Crystals that contain tin and their effective hole mass, band gap and effective electron mass

Below you will find 12 crystals that contain tin. Their effective hole mass, band gap and effective electron mass were computed with LDA in SIESTA. The crystal structures had been relaxed with rev-vdW-DF2 before these calculations. Unlike the other columns, the mean atomic mass is taken from the formula and not from the calculations. As a rule, LDA underestimates band gaps relative to measurement.

```
crystal	hole mass (mₑ)	mean atomic mass (u)	band gap (eV)	electron mass (mₑ)
Ge3SnSe2S2 (Pm)	0.5	70	0.7	0.33
HfSnSe2S2 (P3m1)	0.6	87	0.5	0.46
CdSn3O4 (P4mm)	0.9	67	0.5	0.93
ZnSnTe2 (R3m)	0.2	110	0.3	0.29
Ge2Sn2Se3S (Pm)	0.3	81	0.5	0.21
ZnSnO2 (P4mm)	1.7	54	1.4	0.34
MgSn5O6 (P4mm)	1.1	59	0.7	0.40
ZnSnO2 (P2_1/m)	1.2	54	1.1	0.44
GeSnO2 (P4mm)	1.1	56	0.7	0.28
ZrSnSe2S2 (P3m1)	0.6	72	0.5	0.47
HfSn2Se4S2 (P3m1)	0.3	88	0.3	0.42
GeSnO2 (Cmc2_1)	1.0	56	1.4	0.44
```

Sorting by effective hole mass does not bring any clear order into effective electron mass for this set.